## Calculated band gaps of crystals that contain oxygen

For 8 crystals that contain oxygen, the band gaps were calculated with PBE, using GPAW, and the results are collected in the table. Unlike the other columns, the mean atomic mass needs no calculation. It is fixed by the chemical formula.

\begin{tabular}{lrrr}
\hline
crystal & structure & mean atomic mass (u) & band gap (eV) \\
\hline
RbLiTa2O6 & Amm2 & 55 & 2.35 \\
TaSbO4 & Cmmm & 61 & 0.98 \\
CaTiTeO2 & P4/mmm & 50 & 0.69 \\
LaCuSO & P-6m2 & 63 & 0.15 \\
Zr2HfNbO8 & Pmm2 & 48 & 0.00 \\
Ti4TeO3 & P-6m2 & 46 & 0.00 \\
CrO2 & P4\_2nm & 28 & 0.00 \\
HfTiV2O8 & P2 & 38 & 0.00 \\
\hline
\end{tabular}

As a rule, where the mean atomic mass is higher, the band gap is larger too. LaCuSO and RbLiTa2O6 go against this tendency: LaCuSO has the higher mean atomic mass (63 u against 55 u), yet its band gap is smaller, 0.15 eV against 2.35 eV.